For 8 films with (001) faces, we calculated the surface energy and work function with PBE in Quantum ESPRESSO, and the results are collected in the table below.

| crystal | crystal structure | film | surface energy (J/m²) | work function (eV) |
|---|---|---|---|---|
| IrRu(001) | Pmmn | 4.7 Å | 3.5 | 4.87 |
| Tc(001) | fcc | 11.6 Å | 3.0 | 4.52 |
| TaNi3(001) | Pmmn | 9.1 Å | 2.6 | 4.40 |
| TiPtSi(001) | Pnma | 11.1 Å | 2.3 | 4.25 |
| TaNb2C3(001) | Immm | 14.3 Å | 3.0 | 3.84 |
| ZrTe(001) | Pnma | 10.5 Å | 1.0 | 3.77 |
| MgZn(001) | C2/m | 9.2 Å | 0.7 | 3.69 |
| LiAg(001) | I4_1/amd | 7.5 Å | 0.7 | 3.35 |

At 4.87 eV, the work function of IrRu(001) is the largest in the table. That of LiAg(001), 3.35 eV, is the smallest. With few exceptions, the surface energy is higher where the work function is larger. Exceptions do occur. TaNi3(001) has a larger work function than TaNb2C3(001) (4.40 eV against 3.84 eV), yet its surface energy is lower (2.6 J/m² against 3.0 J/m²).